# Crystals of three elements: band gap and effective hole mass

PBE calculations in Quantum ESPRESSO 7.5 supply the band gap and effective hole mass for the 9 crystals of three elements of this table. Relaxation of the crystal structures was done first, with PBEsol. Unlike the other columns, the mean atomic mass follows directly from the formula.

| crystal | structure | band gap (eV) | hole mass (mₑ) | mean atomic mass (u) |
|---|---|---|---|---|
| ZrGeO4 | P-42_1m | 2.62 | 1.999 | 38.0 |
| YAlN2 | P3m1 | 1.82 | 1.923 | 36.0 |
| YNbO4 | P-1 | 3.30 | 1.889 | 41.0 |
| Sr2TiO4 | I4/mmm | 2.05 | 1.492 | 41.0 |
| K2HF | P4/mmm | 4.10 | 1.224 | 24.6 |
| Cs3RbH4 | Pm-3m | 1.79 | 0.640 | 61.0 |
| Zn4TeSe3 | P3m1 | 0.60 | 0.264 | 78.3 |
| BiSbTe3 | Pnma | 0.30 | 0.169 | 142.7 |
| CaZn2As2 | P-3m1 | 0.50 | 0.150 | 64.1 |

The mean atomic mass mostly falls as the effective hole mass rises across the table. Compared with K2HF, ZrGeO4 has the larger effective hole mass (1.999 mₑ against 1.224 mₑ) and still the higher mean atomic mass (38.0 u against 24.6 u). The largest effective hole mass is found for ZrGeO4 and the smallest for CaZn2As2, with 1.999 mₑ and 0.150 mₑ.